Table contents: density and volume per atom of 11 crystals that contain bromine, from PBE calculations performed with VASP.

| crystal | density (g/cm³) | volume per atom (Å³) |
|---|---|---|
| Sc2Br (I4/mmm) | 3.18 | 29.6 |
| SnBrCl3 (C2) | 3.47 | 29.2 |
| Rb2GeBr6 (P-3m1) | 3.58 | 37.3 |
| TaBr5 (I4/mmm) | 4.30 | 37.3 |
| AgBr2 (P-4m2) | 4.45 | 33.3 |
| SrBr3 (P4/mmm) | 4.60 | 29.5 |
| RuBrF3 (cubic perovskite) | 5.42 | 14.6 |
| TaBr2 (P6/mmm) | 8.54 | 22.1 |
| Au2Br (I4/mmm) | 9.96 | 26.3 |
| Re2Br (R-3m) | 12.10 | 20.7 |
| Re2Br (antifluorite) | 14.63 | 17.1 |

Among the listed crystals, density is highest for Re2Br (antifluorite) (14.63 g/cm³) and lowest for Sc2Br (3.18 g/cm³). The data show a general trend of density falling with increasing volume per atom.

For AgBr2 and SnBrCl3 the trend does not hold: AgBr2 has the larger volume per atom (33.3 Å³, 29.2 Å³ for SnBrCl3), and its density of 4.45 g/cm³ is higher than the 3.47 g/cm³ of SnBrCl3. Although AgBr2 has the larger volume per atom, it is denser than SnBrCl3 because its atoms are heavier on average (89.2 u against 61.0 u). Density being the mean atomic mass over the volume per atom, the mass difference outweighs the volume difference. A further deviation occurs for TaBr5 and Sc2Br. With volume per atom values of 37.3 Å³ and 29.6 Å³, TaBr5 has the larger volume per atom, yet its density (4.30 g/cm³) is higher than that of Sc2Br (3.18 g/cm³). The higher density of TaBr5, despite its larger volume per atom, results from its heavier atoms: the mean atomic mass is 96.7 u for TaBr5 against 56.6 u for Sc2Br. Since density is mean atomic mass divided by volume per atom, this accounts for the difference.